**Calculated band gap and density of crystals that contain selenium**

Here we compare 9 crystals that contain selenium. For each, the table gives the band gap and density. These were calculated with PBEsol, using VASP.

```
crystal       structure  band gap (eV)  density (g/cm³)
Na5InSe2S2         P2_1            1.7            3.065
Mg4CdSe5          I-4m2            1.9            3.780
Ga4Si2SeS           I-4            1.1            4.188
NaInTeSe           C2/m            1.2            5.177
Sn4SeS3            Cmmm            0.0            5.547
Cd2Hg3Te3Se2       Imm2            0.0            7.080
TaPbSeO3           Amm2            0.0            7.178
Pb5Te2Se3          C2/m            0.3            8.369
TlAgSe2        I4_1/amd            0.0            8.629
```

Look at the density and the band gap side by side. Where the density is higher, the band gap is mostly smaller. One exception is Pb5Te2Se3 against Sn4SeS3. Pb5Te2Se3 has the higher density (8.369 g/cm³ against 5.547 g/cm³). Yet its band gap is larger: 0.3 eV against 0.0 eV.